# Table of density and mean nearest-neighbour distance: crystals that contain aluminium

The density and mean nearest-neighbour distance of 11 crystals that contain aluminium were computed with GPAW, using PBE, and are shown in the following table. The mean atomic mass is given by the formula of each crystal and was not computed.

| crystal | structure | density (g/cm³) | mean nearest-neighbour distance (Å) | mean atomic mass (u) |
|---|---|---|---|---|
| LiMgAlF6 | P312 | 3.07 | 1.8840 | 19.14 |
| ScAl2InN4 | I-4 | 4.39 | 1.9744 | 33.72 |
| Al2GaP3 | Imm2 | 2.85 | 2.3874 | 36.10 |
| Al13CdCo2 | Amm2 | 3.64 | 2.5467 | 36.32 |
| TiNbAl6 | P4/mmm | 3.93 | 2.7199 | 37.83 |
| Al4NiRu | R-3m | 4.58 | 2.4881 | 44.62 |
| Ti3Al2WC2 | P3m1 | 6.14 | 2.2889 | 50.68 |
| LuAl6Cu6 | Immm | 6.29 | 2.5954 | 55.24 |
| Na2Al2SiPb | P4mm | 3.89 | 2.8513 | 55.87 |
| AlGaInSb3 | P-4m2 | 5.00 | 2.7255 | 96.13 |
| AlPb | R-3m | 7.58 | 3.2635 | 117.09 |

Of the crystals in the table, AlPb has the highest density (7.58 g/cm³) and Al2GaP3 the lowest (2.85 g/cm³). On the whole, a higher density goes together with a higher mean atomic mass in this table. The tendency does not hold for Al4NiRu and Na2Al2SiPb. With 4.58 g/cm³ against 3.89 g/cm³, Al4NiRu has the higher density, but with 44.62 u against 55.87 u, its mean atomic mass is lower. Na2Al2SiPb is less dense than Al4NiRu even though its atoms are heavier. The reason is that they take up more room, with a volume per atom of 23.863 Å³ against 16.170 Å³, and density is the mean atomic mass divided by the volume per atom.